# Calculated mean nearest-neighbour distance and maximum atomic spin moment for crystals of two elements

We ran r2SCAN calculations in VASP on 12 crystals of two elements, and what you see in the table are the resulting mean nearest-neighbour distance and maximum atomic spin moment. The mean atomic mass column is just worked out from the formula of each crystal.

| crystal | structure | mean atomic mass (u) | mean nearest-neighbour distance (Å) | max. spin moment of an atom (μB) |
|---|---|---|---|---|
| TiHg | P4/nmm | 124.23 | 2.856 | 0.4 |
| CoPd3 | P6_3/mmc | 94.55 | 2.679 | 2.3 |
| GdO | zinc blende | 86.62 | 2.321 | 7.0 |
| MgMn | CsCl type | 39.62 | 2.843 | 4.1 |
| MnBi | NiAs type | 131.96 | 2.911 | 4.1 |
| VAg3 | Cu3Au type | 93.64 | 2.904 | 2.8 |
| Fe3C | R-3c | 44.89 | 1.933 | 2.4 |
| GdAs | rock salt | 116.09 | 2.943 | 6.8 |
| Eu2O3 | P-3m1 | 70.38 | 2.329 | 5.9 |
| FeNi2 | P-6m2 | 57.74 | 2.485 | 2.8 |
| FeSn2 | I4/mcm | 97.75 | 2.762 | 2.5 |
| FeW3 | Fm-3m | 151.84 | 2.692 | 2.5 |

Among these crystals, GdO has the largest maximum atomic spin moment, 7.0 μB, while TiHg has the smallest, 0.4 μB. So here the maximum atomic spin moment doesn't follow the mean atomic mass in any obvious way.